# Table of minimum direct gaps for crystals of space group P-4m2

The following minimum direct gaps of 9 crystals of space group P-4m2 were calculated with FLEUR at the PW91 level. The crystal structures were relaxed beforehand with PBE. The mean atomic mass is not a calculated result but follows from the formula.

\begin{tabular}{lrr}
\hline
crystal & minimum direct gap (eV) & mean atomic mass (u) \\
\hline
InAlN2 & 1.03 & 42.5 \\
LaNbO4 & 2.10 & 49.3 \\
AlBP2 & 0.80 & 24.9 \\
Al2SbAs & 0.68 & 62.7 \\
LuNbO4 & 1.98 & 55.3 \\
Al2GaInP4 & 1.63 & 45.3 \\
ZrHfO4 & 4.34 & 55.6 \\
Al2SbP & 0.65 & 51.7 \\
TaAlO4 & 3.06 & 45.3 \\
\hline
\end{tabular}

In this set, mean atomic masses and minimum direct gaps vary without any clear connection.